**Calculated elastic constant C11 and elastic constant C44 for crystals of three elements**

The table lists the elastic constant C11 and elastic constant C44 of 18 crystals of three elements, calculated with SevenNet-0 in SevenNet. The formula alone sets the mean atomic mass, so this column is not a calculated result.

| crystal | C11 (GPa) | mean atomic mass (u) | C44 (GPa) |
|---|---|---|---|
| HfPtBi (I4mm) | 139.57 | 194.2 | 17 |
| HoPtBi (P4_2/mmc) | 106.77 | 189.7 | 16 |
| TaWMo2 (Heusler) | 310.44 | 139.2 | 46 |
| VMnSb2 (P-3m1) | 100.38 | 87.4 | 62 |
| In5Ni4Cu (P4/m) | 142.19 | 87.2 | 30 |
| LiGa2Au (Heusler) | 54.24 | 85.8 | 11 |
| TaMoN2 (P-3m1) | 552.30 | 76.2 | 99 |
| Zr10Al3As3 (P-62m) | 153.77 | 76.1 | 25 |
| LiSc4Pb (P-6m2) | 72.56 | 65.7 | 8 |
| SrScCu10 (P6/mmm) | 143.99 | 64.0 | 32 |
| LaSmCl6 (P-6) | 44.04 | 62.7 | 25 |
| LaCuO3 (cubic perovskite) | 290.73 | 50.1 | 68 |
| Al2GaNi2 (P3m1) | 180.48 | 48.2 | 34 |
| MgZn4S5 (R3m) | 108.23 | 44.6 | 24 |
| VMoN2 (R-3m) | 384.66 | 43.7 | 71 |
| KCdF3 (cubic perovskite) | 102.27 | 41.7 | 13 |
| ZrZnO3 (R-3) | 252.64 | 40.9 | 23 |
| TaSi7C8 (R3m) | 366.14 | 29.6 | 87 |

Crystals with a higher elastic constant C11 mostly have a higher elastic constant C44 as well. The trend fails for ZrZnO3 against VMnSb2: ZrZnO3 leads in elastic constant C11 (252.64 GPa against 100.38 GPa), but its elastic constant C44 is lower (23 GPa against 62 GPa).